# Crystals of space group Pmm2: density of states near the Fermi level, Fermi velocity and formation energy

The following values of density of states near the Fermi level, Fermi velocity and formation energy were calculated for 12 crystals of space group Pmm2 with r2SCAN, using VASP 6.6.1.

| crystal | DOS within 0.2 eV of the Fermi level (states/eV per atom) | mean Fermi velocity (×10⁵ m/s) | formation energy (eV/atom) |
|---|---|---|---|
| TiWC2 | 0.7 | 2.8 | -0.17 |
| TaNbSiC | 0.5 | 3.0 | -0.20 |
| MgNiPI | 0.8 | 3.3 | -0.32 |
| TiAlCoCu | 0.7 | 3.3 | -0.16 |
| HfAlCoCu | 0.6 | 3.8 | -0.10 |
| TiVGe2 | 0.6 | 4.4 | -0.28 |
| TiMoSi2 | 0.4 | 5.6 | -0.36 |
| PtIrWMo | 0.5 | 5.7 | -0.32 |
| HfMoSi2 | 0.4 | 5.8 | -0.31 |
| TiWGe2 | 0.4 | 6.2 | -0.09 |
| TiWSi2 | 0.4 | 6.4 | -0.26 |
| GaInSbN | 0.3 | 7.8 | 0.03 |

As a rule, though with exceptions, the crystals with a higher Fermi velocity have a lower density of states near the Fermi level. The tendency does not hold for HfAlCoCu and TaNbSiC. Although HfAlCoCu has the higher Fermi velocity, 3.8 ×10⁵ m/s compared with 3.0 ×10⁵ m/s, its density of states near the Fermi level of 0.6 states/eV per atom is higher than the 0.5 states/eV per atom of TaNbSiC. The Fermi velocity ranges from 2.8 ×10⁵ m/s for TiWC2 to 7.8 ×10⁵ m/s for GaInSbN. In the series TiWC2 2.8 ×10⁵ m/s, TiWSi2 6.4 ×10⁵ m/s, TiWGe2 6.2 ×10⁵ m/s, one element is replaced by the next one down its group, but the Fermi velocity neither rises nor falls throughout. These calculations do not establish whether all of the crystals can be made. Some of them exist only on paper.